# Electron affinity and minimum direct gap for a set of films that contain oxygen

The table below lists the electron affinity and minimum direct gap of 8 films that contain oxygen. All values were calculated with PBE in CP2K 2026.2. The geometries used here come from an earlier relaxation with PBEsol, not with the method that produced the tabulated values.

```
crystal      crystal structure    film  electron affinity (eV)  minimum direct gap (eV)
MgO(10-10)            wurtzite   8.6 Å                   2.551                     2.86
AlHO2(010)                Pnma   7.1 Å                   2.643                     3.94
HfTiO4(001)               C2/m  14.5 Å                   3.906                     3.24
NbAlO4(100)               C2/m   5.8 Å                   3.965                     3.86
Sc2O3(0001)               R-3c   9.4 Å                   3.987                     4.24
ScNbO4(100)             Pmn2_1  10.2 Å                   4.310                     2.60
TiSiO4(100)             Pmn2_1   7.0 Å                   4.417                     1.55
TiO2(100)             P4_2/mnm   4.6 Å                   4.694                     3.29
```

At 4.24 eV, Sc2O3(0001) tops the table in minimum direct gap, while TiSiO4(100) sits at the bottom with 1.55 eV. In this table the electron affinity and the minimum direct gap show no clear relation to each other. The 3 crystals that contain titanium have a mean minimum direct gap of 2.69 eV. The others average 3.50 eV.